Crystals of space group C2/m that contain aluminium, calculated formation energy and density of states near the Fermi level

Below are formation energy and density of states near the Fermi level for 12 crystals of space group C2/m that contain aluminium. These are calculated values, obtained with LDA in GPAW.

```
crystal	formation energy (eV/atom)	DOS within 0.2 eV of the Fermi level (states/eV per atom)
TaNbAl6	-0.3845	0.13
CsYAl8	-0.0695	0.26
RbYAl8	-0.0930	0.27
KYAl8	-0.1146	0.29
TiNbAl6	-0.4281	0.33
Al5Ga2	0.0122	0.37
Al5Tl2	0.1206	0.38
Al5In2	0.0775	0.40
Al5Co2	-0.3799	0.41
NbAl6Mo	-0.3539	0.42
Mg2Al5	0.0168	0.42
NbAl6Co	-0.2722	0.44
```

For these crystals, the density of states near the Fermi level and the formation energy appear unrelated. Consider Al5Ga2 0.0122 eV/atom, Al5In2 0.0775 eV/atom, Al5Tl2 0.1206 eV/atom. Only one element differs, moving down a group, and the formation energy rises throughout.